Listed here are 7 crystals of space group Cmc2_1 with their Young's modulus and mean nearest-neighbour distance, all calculated at the PET-OMat-S level using UPET 0.3.1.

```
crystal    Young's modulus (GPa)  mean nearest-neighbour distance (Å)
Ag2SnTe3                   29.25                                 2.80
MgCd2Se2S                  43.12                                 2.55
Pd4Si3Ge                  127.71                                 2.47
GaIn2P3                    92.93                                 2.45
Pd3PtSi4                  153.29                                 2.45
Cu2GeSe2S                  70.22                                 2.33
MoCS                      332.57                                 1.90
```

The mean nearest-neighbour distance ranges from 1.90 Å for MoCS to 2.80 Å for Ag2SnTe3. Crystals with a higher Young's modulus tend to have a smaller mean nearest-neighbour distance. Compare Pd4Si3Ge and Cu2GeSe2S: 127.71 GPa against 70.22 GPa for the Young's modulus, but 2.47 Å against 2.33 Å for the mean nearest-neighbour distance, so the mean nearest-neighbour distance of Pd4Si3Ge is larger despite its higher Young's modulus.